## Calculated ionisation energy and minimum direct gap for films with (11-20) faces

We calculated ionisation energy and minimum direct gap for 12 films with (11-20) faces with PBE0@PBE, using GPAW, and put the results in the table below. All structures had already been relaxed with PBEsol before these calculations.

| crystal | crystal structure | film | ionisation energy (eV) | minimum direct gap (eV) |
|---|---|---|---|---|
| MgZnSe2(11-20) | R3m | 6.1 Å | 6.9 | 3.97 |
| MgGeN2(11-20) | P3m1 | 16.0 Å | 5.9 | 2.54 |
| CdS(11-20) | wurtzite | 4.1 Å | 7.2 | 4.03 |
| NaBiTe2(11-20) | R3m | 7.9 Å | 5.7 | 2.21 |
| Al2B3SbN6(11-20) | – | 9 Å, Sb at the surface | 6.1 | 5.12 |
| Cd2SeS(11-20) | P3m1 | 4.2 Å | 7.0 | 3.86 |
| Ga2AsP(11-20) | P3m1 | 7.8 Å | 6.1 | 3.12 |
| AlInP2(11-20) | R3m | 6.0 Å | 6.2 | 1.91 |
| CsRb2K3Br6(11-20) | – | 7 Å, Rb at the surface | 6.9 | 5.76 |
| GaInS3(11-20) | R3c | 12.7 Å | 7.7 | 3.16 |
| AlAs(11-20) | wurtzite | 12.0 Å | 6.2 | 2.92 |
| Ba2HF3(11-20) | R3m | 6.6 Å | 5.0 | 4.69 |

Sorting by ionisation energy doesn't put minimum direct gap in any recognisable order here. The highest ionisation energy in the table belongs to GaInS3(11-20), at 7.7 eV, and the lowest to Ba2HF3(11-20), at 5.0 eV.